This table gives calculated values of the surface energy, work function, density of states near the Fermi level and maximum atomic spin moment for 11 films that contain cobalt. The calculations used PBEsol and were carried out in VASP.

| crystal | crystal structure | film | surface energy (J/m²) | work function (eV) | DOS within 0.2 eV of the Fermi level (states/eV per atom) | max. spin moment of an atom (μB) |
|---|---|---|---|---|---|---|
| CoNiPd(110) | I4mm | 5.5 Å | 2.281 | 4.94 | 1.381 | 1.98 |
| BeCo(110) | CsCl type | 3.6 Å | 3.002 | 4.92 | 1.262 | 1.06 |
| MnCo2Si(110) | Heusler | 7.9 Å | 2.488 | 4.88 | 0.702 | 3.36 |
| Al4Co3Ni2Ru3(100) | P2/m | 12.1 Å | 2.349 | 4.82 | 1.006 | 0.97 |
| CoNi6(100) | C2/m | 9.9 Å | 2.622 | 4.81 | 1.449 | 1.73 |
| CoCu2(110) | I4/mmm | 3.5 Å | 2.008 | 4.81 | 0.738 | 1.77 |
| Fe2CoNi2(110) | I4/mmm | 7.0 Å | 2.713 | 4.75 | 1.159 | 2.88 |
| Co4Ni(100) | C2/m | 10.6 Å | 2.835 | 4.63 | 1.142 | 1.81 |
| CoPd(100) | Pmmn | 7.9 Å | 2.129 | 4.60 | 1.097 | 2.05 |
| Co2NiMo2(110) | I4/mmm | 7.4 Å | 2.960 | 4.49 | 1.388 | 1.20 |
| Co2Si(100) | Pnma | 9.6 Å | 2.748 | 4.47 | 1.068 | 1.38 |

The largest work function in the table belongs to CoNiPd(110), with 4.94 eV. The smallest work function is that of Co2Si(100), with 4.47 eV. Within this table, the work function and the surface energy show no clear relation to each other.